This table gives calculated values of the distance to the site's neighbours and change in volume per atom for 14 point defects in crystals that contain tungsten, with every calculation done in VASP at the r2SCAN level.

```
crystal   crystal structure                                            defect  mean distance to neighbours (Å)  change in volume (%)
TaWMo2P4               Pmm2                                           6.25% B                             2.39                  −1.3
W3Mo                   R-3m  12.5% Cr, +1% biaxial strain in the (0001) plane                             2.72                  −0.6
TaW                    Cmmm                                          6.25% Mo                             2.79                   0.0
NbWMo                  P3m1                                          11.1% Ag                             2.81                   0.4
Ta3W3N4                P4mm                                             25% O                             2.24                   0.6
CrWCN                  Pmm2                                             25% V                             2.11                   0.8
WO3                  P6/mmm                                          16.7% Ag                             1.99                   0.9
TaWSi4                 C2/m                                            25% Nb                             2.66                   1.1
WN                  WC type                         O-doped, cell of 36 atoms                             2.33                   1.3
WB2                P6_3/mmc                         P-doped, cell of 48 atoms                             1.86                   1.8
VWC2                   Pmm2                                             25% B                             2.18                   2.5
W4Si5Ge3               Amm2                        Bi-doped, cell of 36 atoms                             2.77                   2.9
WMoSi3Ge               P4mm                        Sn-doped, cell of 24 atoms                             2.75                   2.9
WGe2                 I4/mmm                        Bi-doped, cell of 27 atoms                             2.82                   3.0
```

Of all the crystals in the table, Bi-doped WGe2 has the largest distance to the site's neighbours at 2.82 Å, while P-doped WB2 has the smallest distance to the site's neighbours at 1.86 Å. For these crystals, the change in volume per atom and the distance to the site's neighbours vary without any clear connection to each other. The mean distance to the site's neighbours of the other crystals is 2.37 Å, while the 3 that contain germanium reach a mean of 2.78 Å.